## Table of band gaps for crystals of space group Ama2

What follows is a table of band gaps for 7 crystals of space group Ama2, computed with PBE in CP2K. For the crystal structures, a relaxation with another method, PBEsol, was done first. The mean atomic mass is not a result of the calculations. It follows directly from the formula.

| crystal | mean atomic mass (u) | band gap (eV) |
|---|---|---|
| NbV2Pt | 97.47 | 0.0 |
| TaNbC2 | 74.47 | 0.0 |
| In2PbO4 | 71.55 | 2.4 |
| Ga2PbO4 | 58.66 | 3.5 |
| Fe2PbO4 | 54.70 | 0.2 |
| SiGe | 50.36 | 0.5 |
| Al2PbO4 | 46.45 | 4.0 |

Take Al2PbO4 4.0 eV, Ga2PbO4 3.5 eV, In2PbO4 2.4 eV. Only one element is replaced each time, by the next one down the same group, and the band gap goes down at each step. As a rough guide, the crystals whose mean atomic mass is higher are mostly the ones whose band gap is smaller. Compare In2PbO4 with Fe2PbO4: the mean atomic mass is 71.55 u for In2PbO4 and 54.70 u for Fe2PbO4, so In2PbO4 has the higher mean atomic mass. Even so, its band gap of 2.4 eV is larger than the 0.2 eV of Fe2PbO4. A further case is Ga2PbO4 compared with SiGe. Its mean atomic mass is higher, 58.66 u rather than 50.36 u, while its band gap is larger, 3.5 eV rather than 0.5 eV. The 4 crystals that contain lead have a mean band gap of 2.5 eV, the others one of 0.2 eV.